Calculated values (HSE03, VASP 6.6.1) of the minimum direct gaps are tabulated for 7 crystals that contain tungsten. The crystal structures had been relaxed beforehand with PBEsol. Mean atomic masses are taken from the formulas, not from the calculations.

```
crystal,mean atomic mass (u),minimum direct gap (eV)
WO3 (P6/mmm),58,2.07
WMoO6 (I4/mmm),47,0.93
WO3 (P4/nmm),58,1.28
WMoSi4 (P2),65,0.90
Cr2WSi6 (C222),51,1.17
W2MoSi6 (C222),70,0.87
BeWO4 (F-43m),43,6.07
```

The minimum direct gap and the mean atomic mass tend to move in opposite directions. Against the tendency, the mean atomic mass of WO3 (P6/mmm) is higher than that of WMoO6 (58 u against 47 u), although WO3 (P6/mmm) has the larger minimum direct gap (2.07 eV against 0.93 eV).